## Crystals of the CsCl type: calculated mean nearest-neighbour distance and density

Using r2SCAN-L calculations run in VASP 6.6.1, the mean nearest-neighbour distance and density were determined for 11 crystals of the CsCl type. The results are shown below. The column for the mean atomic mass requires no calculation, as its values are determined by the chemical formula alone.

\begin{tabular}{lrrr}
\hline
crystal & mean nearest-neighbour distance (Å) & mean atomic mass (u) & density (g/cm³) \\
\hline
AlNi & 2.483 & 43 & 6.0 \\
VCo & 2.505 & 55 & 7.5 \\
AlRu & 2.591 & 64 & 7.9 \\
GaCo & 2.470 & 64 & 9.2 \\
NiGe & 2.563 & 66 & 8.4 \\
NbAg & 2.862 & 100 & 9.2 \\
AgRu & 2.727 & 104 & 11.1 \\
HfCo & 2.743 & 119 & 12.4 \\
TiPt & 2.748 & 121 & 12.6 \\
PtRu & 2.695 & 148 & 16.3 \\
AuPd & 2.791 & 152 & 15.1 \\
\hline
\end{tabular}

Among all entries, the largest mean nearest-neighbour distance is found for NbAg and the smallest mean nearest-neighbour distance for GaCo, with values of 2.862 Å and 2.470 Å respectively. Sorting the crystals by mean atomic mass reveals a general tendency for the mean nearest-neighbour distance to be larger where the mean atomic mass is higher. Comparing PtRu with NbAg shows a departure from the tendency: PtRu has the higher mean atomic mass (148 u versus 100 u) but the smaller mean nearest-neighbour distance (2.695 Å versus 2.862 Å).